Here we have 9 crystals of space group P3m1. Their mean nearest-neighbour distance, density of states near the Fermi level and density were computed with LDA, using GPAW 26.7.0. The formula alone gives the mean atomic mass, so that column does not depend on the calculations.

\begin{tabular}{lrrrr}
\hline
crystal & mean atomic mass (u) & mean nearest-neighbour distance (Å) & DOS within 0.2 eV of the Fermi level (states/eV per atom) & density (g/cm³) \\
\hline
Re2Te2SeS & 123.1 & 2.513 & 0.75 & 10.174 \\
TiTaNbC3 & 59.6 & 2.176 & 0.31 & 9.504 \\
Si3Sn2Pb3 & 117.9 & 2.622 & 0.13 & 6.583 \\
Ga2AsN & 57.1 & 2.093 & 0.12 & 5.768 \\
Ge2Se3S & 69.0 & 2.501 & 0.24 & 5.527 \\
Al2InBiAs2 & 87.9 & 2.541 & 0.18 & 5.511 \\
Si3Ge2Sn2C3 & 50.3 & 2.107 & 0.21 & 5.335 \\
InBAsP & 57.9 & 2.131 & 0.09 & 5.187 \\
AlGaAsN & 46.4 & 2.046 & 0.14 & 4.770 \\
\hline
\end{tabular}

There is a clear tendency in the table for a larger mean nearest-neighbour distance to come with a higher mean atomic mass. The tendency does not hold for Si3Sn2Pb3 and Re2Te2SeS. The mean nearest-neighbour distance is 2.622 Å for Si3Sn2Pb3 and 2.513 Å for Re2Te2SeS, while the mean atomic mass is 117.9 u and 123.1 u respectively, so the mean atomic mass of Si3Sn2Pb3 is lower.

For Re2Te2SeS the mean nearest-neighbour distance is 2.513 Å, for Ge2Se3S it is 2.501 Å, which is nearly the same. The mean atomic mass, however, is 123.1 u for Re2Te2SeS and 69.0 u for Ge2Se3S. Looking at the mean nearest-neighbour distance, Si3Sn2Pb3 sits at the top with 2.622 Å, while AlGaAsN is at the bottom with 2.046 Å.

Not every crystal in this list is known to be makeable, and some exist only on paper. Calculations of this kind cannot settle that.